### Crystals of three elements: elastic constant C33, mean nearest-neighbour distance and density

Calculations with vdW-DF in SIESTA 5.4.2 gave the elastic constant C33, mean nearest-neighbour distance and density of 8 crystals of three elements, which are collected in the table.

```
crystal	C33 (GPa)	mean nearest-neighbour distance (Å)	density (g/cm³)
LaNiAg (P-6m2)	74	2.843	7.177
HfTaC2 (P-4m2)	263	2.130	10.382
LiTaO3 (R3c)	237	1.960	7.045
NaReO4 (I4_1/amd)	48	1.863	4.311
LaZnAg (P-6m2)	50	2.971	6.835
HfNbC2 (P4/mmm)	562	2.296	10.035
LiLaAg (P-6m2)	40	2.978	5.388
ZrNbC2 (P4/mmm)	545	2.310	6.939
```

Of all entries, HfNbC2 has the highest elastic constant C33 (562 GPa) and LiLaAg the lowest (40 GPa). In general, the density is higher where the elastic constant C33 is higher. Compared with LaNiAg, ZrNbC2 has a higher elastic constant C33, 545 GPa against 74 GPa. Its density, however, is lower: 6.939 g/cm³ against 7.177 g/cm³. Averaged over the 3 crystals that contain carbon, the elastic constant C33 is 457 GPa, against 90 GPa for the remaining crystals.